Calculated values of ionisation energy, band gap and electron affinity are tabulated for 10 films with (001) faces that contain oxygen. The method is r2SCAN and the program VASP. Before these calculations, the structures were relaxed with PBEsol.

```
crystal           crystal structure                     film  ionisation energy (eV)  band gap (eV)  electron affinity (eV)
SnO2(001)                    rutile                    4.8 Å                    6.50           0.89                   5.613
ZrO2(001)                         –   8 Å, Zr at the surface                    5.38           3.53                   1.855
MgO(001)                  rock salt                   16.8 Å                    5.47           4.35                   1.128
SiO2(001)                  P4_12_12                   10.6 Å                    8.41           4.27                   4.136
Si5S2O8(001)                      –    9 Å, S at the surface                    7.37           3.41                   3.954
ZrGeO4(001)                       –   10 Å, O at the surface                    7.86           4.49                   3.368
Ge3Sn2O10(001)                    –   7 Å, Sn at the surface                    5.88           0.60                   5.280
Ta2O5(001)                     C2/c                   13.4 Å                    8.77           3.09                   5.682
Ca3Mo3Se4O8(001)                  –   8 Å, Se at the surface                    6.00           1.16                   4.837
Hf2SeO3(001)                      –  10 Å, Se at the surface                    6.53           2.57                   3.959
```

Crystals with a larger band gap mostly have a smaller electron affinity. Compare SiO2(001) with Si5S2O8(001): the band gap is 4.27 eV and 3.41 eV respectively, so SiO2(001) has the larger band gap, yet its electron affinity is larger (4.136 eV against 3.954 eV). The band gap hardly differs between MgO(001) and SiO2(001) (4.35 eV, 4.27 eV), while the electron affinity does: 1.128 eV against 4.136 eV. ZrGeO4(001) has the largest band gap in the table (4.49 eV) and Ge3Sn2O10(001) the smallest (0.60 eV).